This table lists 8 films that contain selenium. For each one it gives the electron affinity, band gap and ionisation energy. All values were calculated with r2SCAN in VASP 6.6.1. The structures weren't relaxed with the same method. That was done beforehand with PBEsol.

| crystal | crystal structure | film | electron affinity (eV) | band gap (eV) | ionisation energy (eV) |
|---|---|---|---|---|---|
| Mg3TeSeS(11-20) | P3m1 | 4.2 Å | 2.885 | 3.54 | 6.426 |
| MgSe(11-20) | wurtzite | 10.5 Å | 3.103 | 3.49 | 6.591 |
| MgCd4Te3Se2(100) | I-4m2 | 4.5 Å | 3.340 | 2.25 | 5.595 |
| Pb5Te3Se2(010) | C2/m | 12.6 Å | 3.401 | 1.19 | 4.591 |
| Pb3TeSeS(110) | I4mm | 9.3 Å | 3.551 | 0.91 | 4.456 |
| Cd5Te4Se(010) | R3m | 6.8 Å | 3.619 | 1.90 | 5.520 |
| AgAuSe2(010) | – | 8 Å, Ag at the surface | 4.281 | 0.28 | 4.559 |
| OsSe2(001) | Pa-3 | 8.9 Å | 4.509 | 0.40 | 4.910 |

The ionisation energy runs from 4.456 eV for Pb3TeSeS(110) up to 6.591 eV for MgSe(11-20). Now compare the ionisation energy with the band gap. A higher ionisation energy mostly comes with a larger band gap. Here's an exception. The ionisation energy of MgSe(11-20), 6.591 eV, is higher than the 6.426 eV of Mg3TeSeS(11-20). Even so, the band gap of MgSe(11-20) is smaller: 3.49 eV, where Mg3TeSeS(11-20) has 3.54 eV. There are 3 crystals here that contain magnesium. On average their ionisation energy is 6.204 eV, against 4.807 eV for the remaining ones.